Table of density and volume per atom for crystals of space group C2/m

The table lists density and volume per atom for 17 crystals of space group C2/m. All values were calculated with r2SCAN+D3(BJ) in the unnamed code.

```json
[
  {"crystal": "Bi2IBr", "density (g/cm³)": 6.75, "volume per atom (Å³)": 38.5},
  {"crystal": "BiBr", "density (g/cm³)": 6.84, "volume per atom (Å³)": 35.1},
  {"crystal": "GaTe", "density (g/cm³)": 5.37, "volume per atom (Å³)": 30.5},
  {"crystal": "HfSn2Se2S4", "density (g/cm³)": 5.35, "volume per atom (Å³)": 24.2},
  {"crystal": "InS", "density (g/cm³)": 5.17, "volume per atom (Å³)": 23.6},
  {"crystal": "ZrHfS4", "density (g/cm³)": 4.89, "volume per atom (Å³)": 22.5},
  {"crystal": "HfPtS4", "density (g/cm³)": 6.66, "volume per atom (Å³)": 20.9},
  {"crystal": "Ba2LaTaO6", "density (g/cm³)": 7.14, "volume per atom (Å³)": 16.0},
  {"crystal": "Ba2LaNbO6", "density (g/cm³)": 6.24, "volume per atom (Å³)": 16.0},
  {"crystal": "Lu3InN4", "density (g/cm³)": 11.07, "volume per atom (Å³)": 13.0},
  {"crystal": "In2Ge2O7", "density (g/cm³)": 5.71, "volume per atom (Å³)": 12.9},
  {"crystal": "Zr3CN2", "density (g/cm³)": 7.08, "volume per atom (Å³)": 12.3},
  {"crystal": "AlGa2Ag3O6", "density (g/cm³)": 7.04, "volume per atom (Å³)": 11.5},
  {"crystal": "Al2GaAg3O6", "density (g/cm³)": 6.72, "volume per atom (Å³)": 11.2},
  {"crystal": "YAl4N5", "density (g/cm³)": 4.58, "volume per atom (Å³)": 9.7},
  {"crystal": "Al2Ga3InN6", "density (g/cm³)": 6.73, "volume per atom (Å³)": 9.5},
  {"crystal": "ZnCuO2", "density (g/cm³)": 7.14, "volume per atom (Å³)": 9.4}
]
```

The density of Lu3InN4 is 11.07 g/cm³, the highest here. The density of YAl4N5 is 4.58 g/cm³, the lowest here. There is no clear link between volume per atom and density here.

The density follows from two numbers: mean atomic mass (u) and volume per atom (Å³). Divide the first by the second and multiply by 1.6605 for g/cm³. Lu3InN4 and In2Ge2O7 have nearly the same volume per atom, 13.0 Å³ and 12.9 Å³. Their density differs clearly: 11.07 g/cm³ for Lu3InN4, 5.71 g/cm³ for In2Ge2O7. The mean density is 5.52 g/cm³ over the 4 crystals that contain sulfur. Over the others it is 6.80 g/cm³.